### Computed mean nearest-neighbour distance, band gap and density in a set of crystals of space group C2/m that contain gallium

Listed here are 7 crystals of space group C2/m that contain gallium together with their mean nearest-neighbour distance, band gap and density. The values were computed with LDA in GPAW 26.7.0.

```
crystal     mean nearest-neighbour distance (Å)  band gap (eV)  density (g/cm³)
NbVGa6                                     2.60           0.00              8.0
Y3ScGa2N6                                  2.25           0.78              6.3
GaSe                                       2.43           1.06              5.3
ScGa2In3N6                                 2.17           1.35              7.7
GaS                                        2.33           1.56              4.1
Ga2O3                                      1.88           2.09              5.9
AlGaO3                                     1.80           3.37              4.8
```

The data indicate that a smaller band gap is usually found alongside a larger mean nearest-neighbour distance. An exception is found in GaSe and Y3ScGa2N6: the mean nearest-neighbour distance of GaSe is larger (2.43 Å against 2.25 Å), but its band gap of 1.06 eV is larger than the 0.78 eV of Y3ScGa2N6. Among these crystals the band gap is largest for AlGaO3 (3.37 eV) and smallest for NbVGa6 (0.00 eV).